Calculated band gap and refractive index of crystals that contain sulfur

For 6 crystals that contain sulfur, the table gives the band gap and refractive index. These are calculated values, obtained with AM05 in VASP. Before these calculations, all structures had been relaxed with r2SCAN. Unlike the other columns, the mean atomic mass is taken from the formula rather than calculated.

| crystal | structure | band gap (eV) | long-wavelength refractive index | mean atomic mass (u) |
|---|---|---|---|---|
| CuCSN | P6_3mc | 2.03 | 2.2 | 30 |
| Na3SbS4 | I-43m | 2.02 | 2.2 | 40 |
| KNa2SbS4 | I-42m | 2.10 | 2.1 | 42 |
| Sr2Li2SeSF2 | P4mm | 3.28 | 2.0 | 42 |
| GaS | Pnnm | 1.79 | 2.6 | 51 |
| Sr2Cu2SeSF2 | P4mm | 1.39 | 2.4 | 56 |

On the whole, a higher refractive index goes with a smaller band gap, but not in every case. The trend does not hold for GaS and Sr2Cu2SeSF2. With 2.6 against 2.4, GaS has the higher refractive index, and still its band gap, at 1.79 eV, is larger than that of Sr2Cu2SeSF2, at 1.39 eV. The refractive index is highest for GaS, with 2.6, and lowest for Sr2Li2SeSF2, with 2.0.

Band gaps from AM05 are usually on the small side compared with measured values. Whether all of these crystals can actually be made is not something these calculations tell us. Some exist only on paper.